The change in volume per atom, maximum gap near the Fermi level and distance to the site's neighbours shown for these 13 point defects in crystals that contain silicon come from PBEsol calculations run in VASP 6.6.1.

| crystal | crystal structure | defect | change in volume (%) | max. gap near the Fermi level (eV) | mean distance to neighbours (Å) |
|---|---|---|---|---|---|
| Si7Ge | P-43m | Sn-doped, cell of 32 atoms | 1.457 | 0.24 | 2.5352 |
| Si11Ge | P-4m2 | 4.55% B | −3.767 | 0.26 | 2.0648 |
| Si13Ge | Cm | 7.69% P | −1.845 | 0.26 | 2.3155 |
| Si9Ge | I-4 | Bi-doped, cell of 40 atoms | 1.356 | 0.34 | 2.6523 |
| Si | diamond | 3.12% P | −0.876 | 0.45 | 2.3312 |
| HfSiC2 | P3m1 | 6.25% N | −0.550 | 0.87 | 1.9991 |
| SiC | R3m | 5% N | −0.504 | 1.32 | 1.9153 |
| SnSiO4 | Cmmm | 6.25% F, +0.8% biaxial strain in the (001) plane | 1.254 | 1.43 | 1.7506 |
| Ge2SiN4 | R3m | B-doped, cell of 28 atoms | −2.054 | 2.02 | 1.7220 |
| SiN2 | Pa-3 | Se-doped, cell of 24 atoms | 8.971 | 2.59 | 1.9777 |
| Si5SnN8 | Pm | Ge-doped, cell of 28 atoms | 1.599 | 2.85 | 1.8691 |
| SiO2 | P6_322 | Sb-doped, cell of 36 atoms | 2.618 | 3.25 | 1.9800 |
| Si2N2O | Cmc2_1 | Ga-doped, cell of 30 atoms | 2.481 | 4.69 | 1.8634 |

Bi-doped Si9Ge has the largest distance to the site's neighbours in the table (2.6523 Å). The smallest belongs to B-doped Ge2SiN4 (1.7220 Å). A larger maximum gap near the Fermi level mostly goes with a smaller distance to the site's neighbours. Compared with SnSiO4 with 6.25% F, Sb-doped SiO2 has the larger maximum gap near the Fermi level (3.25 eV against 1.43 eV) and still the larger distance to the site's neighbours (1.9800 Å against 1.7506 Å). The tendency also fails for Si with 3.12% P compared with Si11Ge with 4.55% B. Although Si with 3.12% P has a larger maximum gap near the Fermi level, 0.45 eV against 0.26 eV, its distance to the site's neighbours is larger: 2.3312 Å against 2.0648 Å. The 4 crystals that contain nitrogen have a mean distance to the site's neighbours of 1.8580 Å. The others average 2.1716 Å.